The density and effective electron mass of 11 crystals of space group Pm were obtained from LDA calculations performed with CP2K and are collected in the table. The column for the mean atomic mass is given by the formula and does not depend on the calculations. No conclusion on whether each of these crystals can be made is drawn from calculations of this kind. Some exist only on paper.

```
crystal        density (g/cm³)  mean atomic mass (u)  electron mass (mₑ)
Zn4Te3Se                 5.795                    90                 0.1
Zn2CdHgS4                5.529                    72                 0.1
Sc3AlGa4As8              4.467                    65                 0.1
Y2GaInN4                 5.721                    52                 0.1
Zr2Si2GeSnN8             4.863                    39                 0.9
CdSnH2O4                 6.356                    37                 0.2
Sc2GaAsN4                4.719                    36                 0.5
ZrSi3Ge2N8               4.348                    31                 0.9
Sc2GaBN4                 4.662                    28                 0.8
Si3Ge2CN8                4.181                    25                 0.6
Mg2ZnAl2Si3N8            3.671                    23                 0.4
```

- The density and the mean atomic mass are found to rise together in most cases.
- A departure from this tendency is seen for CdSnH2O4 and Zn2CdHgS4. Although the density of CdSnH2O4 (6.356 g/cm³) is higher than that of Zn2CdHgS4 (5.529 g/cm³), its mean atomic mass is lower, at 37 u against 72 u.
- The lower density of Zn2CdHgS4 compared with CdSnH2O4 is obtained despite its heavier atoms. The reason is the volume per atom, which is 21.473 Å³ for Zn2CdHgS4 and 9.703 Å³ for CdSnH2O4. Density being mean atomic mass over volume per atom, the difference in volume decides the result.